**Crystals of three elements compared by effective hole mass and band gap**

Using FLEUR at the LDA level, the effective hole mass and band gap were obtained for 10 crystals of three elements. They are listed below. The crystal structures had previously been relaxed with r2SCAN.

```
crystal          structure  hole mass (mₑ)  band gap (eV)
Sr2SiO4             I4/mmm           1.147            4.0
ZrHf3O8              Pm-3m           0.726            3.3
CaTlBr3   cubic perovskite           1.444            3.0
PbSb2O6              P-31m           0.680            2.0
ScInN2              Pmn2_1           1.112            1.5
YTlSe2              I4/mcm           0.502            1.3
Li6SbAs             P4/nmm           0.312            0.9
Sc2InN3              P-3m1           0.402            0.7
SrPH                   R3m           0.300            0.7
SrAg2Te2             P-3m1           0.169            0.6
```

Crystals with a larger effective hole mass mostly have a larger band gap as well. The tendency does not hold for CaTlBr3 and Sr2SiO4. Although CaTlBr3 has the larger effective hole mass of the two (1.444 mₑ, 1.147 mₑ), its band gap of 3.0 eV is smaller than the 4.0 eV of Sr2SiO4. CaTlBr3 has the largest effective hole mass in the table (1.444 mₑ) and SrAg2Te2 the smallest (0.169 mₑ).